Films that contain tantalum: work function, density of states near the Fermi level and mean nearest-neighbour distance

Each row is one of 19 films that contain tantalum. The work function, density of states near the Fermi level and mean nearest-neighbour distance come from calculations with PBEsol. The program was the unnamed code.

| crystal | crystal structure | film | work function (eV) | DOS within 0.2 eV of the Fermi level (states/eV per atom) | mean nearest-neighbour distance (Å) |
|---|---|---|---|---|---|
| YTa(001) | – | 10 Å, Ta at the surface | 4.244 | 1.2 | 3.085 |
| TaNb4Mo5(110) | P4/mmm | 6.8 Å | 4.662 | 1.2 | 2.720 |
| Ta6Nb(10-11) | R-3 | 8.2 Å | 4.060 | 1.3 | 2.708 |
| Ta3WMo(100) | – | 7 Å, Mo at the surface | 4.189 | 1.0 | 2.636 |
| TaNb3Ru4(010) | Cmmm | 17.8 Å | 4.470 | 0.8 | 2.629 |
| Ti3Ta2Si10(001) | – | 11 Å, Ta at the surface | 4.246 | 0.7 | 2.540 |
| TaAsP(010) | C2/m | 10.0 Å | 4.638 | 0.3 | 2.440 |
| Ta7P2C5(11-20) | – | 11 Å, P at the surface | 4.440 | 0.7 | 2.249 |
| TaC(110) | rock salt | 14.1 Å | 4.167 | 0.4 | 2.173 |
| ZrHfTa2NbC5(010) | Imm2 | 9.0 Å | 3.594 | 0.3 | 2.171 |
| Ta2C(10-10) | – | 8 Å, Ta at the surface | 3.764 | 0.8 | 2.135 |
| ScTaC2(11-20) | R-3m | 9.5 Å | 3.683 | 0.3 | 2.129 |
| TiTa2Nb2N5(100) | C2/m | 10.4 Å | 3.426 | 0.4 | 2.084 |
| TaNbC2(11-20) | P-6m2 | 9.3 Å | 4.160 | 0.4 | 2.082 |
| Ta2Mo2CN(100) | I-4m2 | 6.5 Å | 4.169 | 0.8 | 2.081 |
| TiTaWC3(11-20) | P3m1 | 7.7 Å | 4.181 | 0.5 | 2.081 |
| Ti3Ta2NbC3(11-20) | – | 9 Å, Nb at the surface | 3.336 | 0.8 | 2.076 |
| TaNbN2(11-20) | P-6m2 | 5.9 Å | 3.982 | 0.6 | 2.058 |
| Ti3Ta2VC3(11-20) | – | 9 Å, V at the surface | 3.475 | 0.8 | 2.043 |

The largest mean nearest-neighbour distance belongs to YTa(001), with 3.085 Å. The smallest mean nearest-neighbour distance belongs to Ti3Ta2VC3(11-20), with 2.043 Å. Compare the work function with the mean nearest-neighbour distance. In most cases the crystal whose work function is larger also has the larger mean nearest-neighbour distance. Compare Ta2Mo2CN(100) and ZrHfTa2NbC5(010). Ta2Mo2CN(100) has the larger work function, 4.169 eV against 3.594 eV. But its mean nearest-neighbour distance, 2.081 Å, is smaller than the 2.171 Å of ZrHfTa2NbC5(010). Another counter-example is Ta7P2C5(11-20) compared with Ta6Nb(10-11). The larger work function belongs to Ta7P2C5(11-20), with 4.440 eV against 4.060 eV. Even so, Ta7P2C5(11-20) has a mean nearest-neighbour distance of 2.249 Å, which is smaller than the 2.708 Å of Ta6Nb(10-11). A near match in work function (4.189 eV for Ta3WMo(100), 4.181 eV for TiTaWC3(11-20)) does not mean a near match in mean nearest-neighbour distance. Here it is 2.636 Å against 2.081 Å.